**Crystals of space group I-42m: density, volume per atom and effective hole mass**

The table lists the density, volume per atom and effective hole mass of 12 crystals of space group I-42m. All values were calculated with r2SCAN in GPAW.

```
crystal     density (g/cm³)  volume per atom (Å³)  hole mass (mₑ)
In4As3P               5.369                27.645             0.1
Al4As3P               3.381                22.327             0.3
Al4Sb3As              4.117                27.635             0.2
Hf2TiSnO8             8.290                10.876             1.9
ZnAg2SiS4             4.365                20.799             1.1
CaZn3O4               4.814                12.945             1.2
SrZrAl2O6             5.356                10.194             1.0
Cu2AgPSe4             5.522                21.871             0.2
BeCdSn2As4            5.474                24.973             0.1
CdAg2SiS4             4.501                22.341             1.0
Ga2CdGeAs4            5.394                24.019             0.1
Zn2AlAgS4             4.019                20.343             0.7
```

Split the table into the 3 crystals that contain oxygen and the rest. The mean effective hole mass is 1.4 mₑ for the first group and 0.4 mₑ for the second. A larger volume per atom usually goes with a smaller effective hole mass here. This is a tendency, not a strict rule. Al4Sb3As has a larger volume per atom than Ga2CdGeAs4, at 27.635 Å³ against 24.019 Å³. Yet its effective hole mass is larger, at 0.2 mₑ against 0.1 mₑ. CaZn3O4 too goes against the tendency when set beside SrZrAl2O6. It has the larger volume per atom of the two, 12.945 Å³ compared with 10.194 Å³ for SrZrAl2O6. Its effective hole mass, 1.2 mₑ, is larger than the 1.0 mₑ found for SrZrAl2O6.